The following table collects calculated band gaps for 9 crystals that contain boron. We obtain them with PBE+D3 in Quantum ESPRESSO 7.5. Before these calculations, the crystal structures were relaxed with PBEsol. The mean atomic mass in the table follows from the formula rather than from the calculations. Compared with measurements, band gaps from PBE+D3 usually come out smaller.

| crystal | structure | band gap (eV) | mean atomic mass (u) |
|---|---|---|---|
| LiBO2 | P2_1/c | 5.712 | 12.44 |
| BN | wurtzite | 5.256 | 12.41 |
| AlB2Sb2As | P3m1 | 0.666 | 61.17 |
| AlBP2 | R3m | 0.469 | 24.93 |
| GaBP2 | P3m1 | 0.336 | 35.62 |
| In2BSb2As | Imm2 | 0.000 | 93.15 |
| Al2InBSb2P2 | Pmm2 | 0.000 | 60.63 |
| InBSbN | R3m | 0.000 | 65.35 |
| AlBSbN | R3m | 0.000 | 43.39 |

Splitting the table, we find a mean band gap of 0.133 eV for the 5 crystals that contain antimony and of 2.943 eV for all others. When we move to crystals whose band gap is larger, the mean atomic mass mostly becomes lower. The tendency does not hold for AlB2Sb2As and GaBP2. Although AlB2Sb2As has a larger band gap (0.666 eV against 0.336 eV), its mean atomic mass is higher than that of GaBP2 (61.17 u against 35.62 u).